Calculations with PBEsol in VASP 6.6.1 provided the formation energy, density and lattice parameter a of 8 crystals of space group P6_3/m that contain tellurium, which are listed in the table below. The column with the mean atomic mass is derived from the formula and not from any calculation.

```
crystal   formation energy (eV/atom)  density (g/cm³)  a (Å)  mean atomic mass (u)
TlNi3Te3                     -0.1819            8.588   9.09                 109.0
TlFe3Te3                     -0.1363            8.274   9.19                 107.8
Mn3TlTe3                     -0.1792            8.160   9.21                 107.4
Cr3TlTe3                     -0.1937            7.855   9.32                 106.2
TlMo3Te3                     -0.2693            8.285   9.42                 125.0
V3Te4                        -0.3219            7.059  10.17                  94.7
Nb3Te4                       -0.4979            7.415  10.66                 112.7
Ta3Te4                       -0.3040            9.941  10.68                 150.5
```

A crystal with a higher formation energy usually has a smaller lattice parameter a, with some exceptions. TlFe3Te3 and TlNi3Te3 run against this tendency. TlFe3Te3 has the higher formation energy of the two (-0.1363 eV/atom and -0.1819 eV/atom), while its lattice parameter a is larger (9.19 Å and 9.09 Å).